## Effective electron mass, density and volume per atom for a set of crystals that contain cadmium

This table collects calculated effective electron mass, density and volume per atom for 8 crystals that contain cadmium. The calculations were carried out in VASP 6.6.1 with PBEsol.

| crystal | structure | electron mass (mₑ) | density (g/cm³) | volume per atom (Å³) |
|---|---|---|---|---|
| Cd2TeSe | Cm | 0.048 | 5.7 | 31.148 |
| CdCu2SiSe4 | I-42m | 0.055 | 5.5 | 22.003 |
| Zn2CdHgS4 | Cm | 0.105 | 5.4 | 22.056 |
| Cd4TeSeS2 | P-4m2 | 0.063 | 5.4 | 27.826 |
| CaZnCd2O4 | Amm2 | 0.140 | 5.4 | 15.293 |
| In2CdSe3S | P1 | 0.115 | 5.3 | 27.476 |
| Zn3CdSe2S2 | P3m1 | 0.117 | 5.0 | 22.131 |
| Mg2ZnCd2Se2S3 | Cm | 0.162 | 4.1 | 23.939 |

There is a general tendency for the effective electron mass to be smaller where the density is higher. One exception concerns CaZnCd2O4 and In2CdSe3S. The density is higher for CaZnCd2O4 (5.4 g/cm³) than for In2CdSe3S (5.3 g/cm³), while the effective electron mass of CaZnCd2O4, at 0.140 mₑ, is larger than that of In2CdSe3S, at 0.115 mₑ. Looking at the effective electron mass, the two ends of the range are Mg2ZnCd2Se2S3 at 0.162 mₑ and Cd2TeSe at 0.048 mₑ. If the table is split into the 4 crystals that contain zinc and the remainder, the mean effective electron mass is 0.131 mₑ for the first group and 0.070 mₑ for the second.

The calculations say nothing about whether all these crystals can be made, and a number of them exist only on paper.